Here we compare 15 films that contain gallium by their band gap and electron affinity. The values are not measured but calculated, with r2SCAN in VASP 6.6.1. The calculations use structures that had previously been relaxed with PBEsol.

| crystal | crystal structure | film | band gap (eV) | electron affinity (eV) |
|---|---|---|---|---|
| Y2AlGaN4(010) | Cm | 7.0 Å | 1.93 | 1.8 |
| GaInO3(10-11) | R-3 | 8.6 Å | 1.74 | 5.0 |
| Al4GaP5(11-20) | R3m | 7.7 Å | 1.64 | 4.3 |
| Ga2InP3(11-20) | P3m1 | 7.9 Å | 1.53 | 4.0 |
| AlGa2AsP2(010) | Cm | 7.8 Å | 1.45 | 4.2 |
| GaInAs2(100) | – | 12 Å, As at the surface | 1.30 | 3.9 |
| GaInTe5(100) | I-4 | 11.9 Å | 1.20 | 4.4 |
| Ga4InSbAs4(11-20) | R3m | 8.3 Å | 1.14 | 3.9 |
| GaAs(110) | zinc blende | 22.0 Å | 1.13 | 4.0 |
| NaGaTe2(101) | I4/mcm | 13.0 Å | 1.08 | 4.1 |
| AlGa4As5(100) | I-4 | 18.0 Å | 0.98 | 3.7 |
| Ga3Sb2P(11-20) | P3m1 | 8.3 Å | 0.97 | 4.0 |
| GaSb(110) | zinc blende | 13.0 Å | 0.65 | 4.0 |
| GaInSbN(11-20) | P3m1 | 7.8 Å | 0.27 | 4.4 |
| Ga2BSb2As(100) | Imm2 | 7.9 Å | 0.24 | 4.3 |

- Knowing the electron affinity of a crystal in this table tells us little about its band gap.
- No crystal in the table exceeds GaInO3(10-11) in electron affinity, which reaches 5.0 eV there, and none falls below Y2AlGaN4(010), at 1.8 eV.
- Dividing the table into the 4 crystals that contain aluminium and those that do not gives mean electron affinity values of 3.5 eV and 4.2 eV respectively.